**Density and mean nearest-neighbour distance for a set of crystals that contain molybdenum**

For 10 crystals that contain molybdenum, we calculated the density and mean nearest-neighbour distance with r2SCAN in the unnamed plane-wave code, and the results are collected in the table below. Unlike the other columns, the mean atomic mass is obtained from the formula rather than from the calculations.

```
crystal             mean atomic mass (u)  density (g/cm³)  mean nearest-neighbour distance (Å)
Ta2GaMo (Heusler)                  131.9            13.25                               2.7792
Ti2CuMo (Heusler)                   63.8             7.13                               2.6831
TaW2Mo2C5 (P-6m2)                   80.1            12.56                               2.1943
CrMoP2 (P-3m1)                      52.5             6.53                               2.3589
CsHgMoS4 (F-43m)                    79.7             2.72                               2.6001
RuMo (P-3m1)                        98.5            11.16                               2.6653
Nb3Mo3C2N4 (P-3m1)                  53.9             8.36                               2.2056
Co3Mo3Si2Ge2 (Pm)                   66.6             7.95                               2.3191
ZnMoN2 (P3m1)                       47.3             7.82                               2.0828
MoSiC2 (P3m1)                       37.0             5.33                               1.9325
```

At 2.7792 Å, the mean nearest-neighbour distance of Ta2GaMo is the largest in the table. That of MoSiC2, 1.9325 Å, is the smallest. With few exceptions, the mean atomic mass is higher where the mean nearest-neighbour distance is larger. One departure from this trend involves Ti2CuMo and TaW2Mo2C5: although the mean nearest-neighbour distance of Ti2CuMo is larger (2.6831 Å versus 2.1943 Å), its mean atomic mass, 63.8 u, is lower than that of TaW2Mo2C5, 80.1 u.